Calculated band gap and density for crystals of space group P-3m1

r2SCAN+D3(BJ) calculations with VASP were performed for 15 crystals of space group P-3m1, and the resulting band gap and density are given in the table.

| crystal | band gap (eV) | density (g/cm³) |
|---|---|---|
| TiReS4 | 0.00 | 5.42 |
| ZrHfTe2Se2 | 0.00 | 6.77 |
| Sb4TeSe | 0.00 | 6.53 |
| TaSnSe4 | 0.00 | 7.06 |
| TaPtSe4 | 0.00 | 8.61 |
| Hf2TeSe3 | 0.00 | 7.59 |
| ZrWS4 | 0.00 | 5.57 |
| Mo2TeSe3 | 0.26 | 7.12 |
| ZrHf2TiSe8 | 0.31 | 6.39 |
| GeSn3Se4S4 | 0.42 | 5.10 |
| SiP | 0.62 | 2.40 |
| ZrSn2S6 | 1.35 | 4.21 |
| Mg2Al2Se5 | 1.90 | 4.00 |
| CsRb2I3 | 4.32 | 4.29 |
| Mg2H2O3 | 4.90 | 2.85 |

Although the densities of ZrSn2S6 and CsRb2I3 are almost equal, at 4.21 g/cm³ and 4.29 g/cm³, their band gaps differ markedly, at 1.35 eV and 4.32 eV. In most cases, the band gap is smaller where the density is higher. An exception is provided by Mo2TeSe3 and TiReS4: Mo2TeSe3 has the higher density (7.12 g/cm³ against 5.42 g/cm³), yet its band gap is larger (0.26 eV against 0.00 eV). When the crystals are divided according to whether they contain selenium, mean band gaps of 0.32 eV (for the 9 that do) and 1.87 eV (for the others) are obtained.